Listed below are the density and band gap of 8 crystals of space group C2/m that contain germanium, as calculated in CP2K with PBE.

```
crystal    density (g/cm³)  band gap (eV)
Al4GeO8               3.85           3.58
Ga4GeO8               5.33           1.81
In4GeO8               5.92           0.81
SiGe                  3.79           0.57
Ge3Sn2Te5             6.14           0.20
SiGe3                 4.44           0.16
Ge3Pb                 6.16           0.00
Pt4SiGe              14.79           0.00
```

In the sequence Al4GeO8 3.58 eV, Ga4GeO8 1.81 eV, In4GeO8 0.81 eV, where only one element changes down a group, each step brings a fall in the band gap. As a general tendency, rather than a rule, the crystals with a higher density are those with a smaller band gap. Ga4GeO8 departs from this tendency: its density is higher than that of SiGe (5.33 g/cm³ against 3.79 g/cm³), yet its band gap is larger (1.81 eV against 0.57 eV). In density, Al4GeO8 and SiGe are almost equal, at 3.85 g/cm³ and 3.79 g/cm³. In band gap, by contrast, they differ distinctly, at 3.58 eV and 0.57 eV.